# Computed values for crystals of 5 elements: Poisson's ratio and shear modulus

Calculated with PET-OMAD-S in UPET, the Poisson's ratio and shear modulus of 8 crystals of 5 elements are set out below.

| crystal | Poisson's ratio | shear modulus (GPa) |
|---|---|---|
| Sc4Cu2AsPSe4 (C222) | 0.44 | 8.09 |
| Na2MgSnSe3S (Cm) | 0.41 | 5.74 |
| ZnHg3Te2SeS (Cm) | 0.36 | 14.86 |
| ZnCuAgSiSe4 (I-4) | 0.34 | 22.91 |
| AlIn5Sb4AsN (Pm) | 0.32 | 20.40 |
| Y2ScAl8InN12 (Cm) | 0.30 | 79.16 |
| Ga3In3Sb2AsP3 (Cm) | 0.29 | 28.31 |
| TaNbSbPS2 (Cm) | 0.26 | 52.26 |

On the whole, a higher shear modulus goes with a lower Poisson's ratio. Sc4Cu2AsPSe4 is an exception: its shear modulus is higher than that of Na2MgSnSe3S (8.09 GPa against 5.74 GPa), yet its Poisson's ratio is higher (0.44 against 0.41). The values of shear modulus span the interval between Na2MgSnSe3S, with 5.74 GPa, and Y2ScAl8InN12, with 79.16 GPa.

Not all of the crystals considered here are necessarily obtainable in practice, as calculations of this kind cannot show that. Some are purely hypothetical.